### Computed minimum direct gaps for crystals that contain selenium

The entries in the table are the minimum direct gaps of 16 crystals that contain selenium, computed with AM05 in Quantum ESPRESSO 7.5. The geometries entering these calculations come from an earlier relaxation with PBEsol. The mean atomic mass is simply obtained from the formula, whereas the other values come from the calculations.

```
crystal,structure,mean atomic mass (u),minimum direct gap (eV)
Mg3Se2S,I-4m2,43.82,2.769
NaYSe2,R-3m,67.46,2.708
Mg5Se4S,R3m,46.95,2.636
Y2SeO2,P-3m1,57.76,2.465
MgZnSeS,P3m1,50.18,1.852
Zn4SeS3,P3m1,54.58,1.594
Zn5Se2S3,R3m,58.10,1.439
In2SeS,Pmn2_1,85.17,1.314
NaInSe2,R-3m,73.94,1.256
Li2TaNbSe6,R3,76.16,0.734
Zn5Te4Se,R3m,91.63,0.732
NaAsTeSe,P3m1,76.12,0.668
Cd5Se2S3,R3m,81.62,0.666
Mg2Cd4Te3Se3,P3m1,93.16,0.575
Cd3Te2Se,P3m1,111.90,0.322
Pb3SeS2,P-3m1,127.45,0.224
```

If the crystals are compared in pairs, the one with the larger minimum direct gap mostly has the lower mean atomic mass. NaYSe2 and MgZnSeS go against this trend. NaYSe2 has the larger minimum direct gap of the two (2.708 eV against 1.852 eV), yet its mean atomic mass, 67.46 u, is higher than that of MgZnSeS, 50.18 u. Of the crystals listed, Mg3Se2S has the largest minimum direct gap, 2.769 eV, and Pb3SeS2 the smallest, 0.224 eV. Among the entries, 4 crystals contain tellurium. Their minimum direct gap averages 0.574 eV, while the others average 1.638 eV.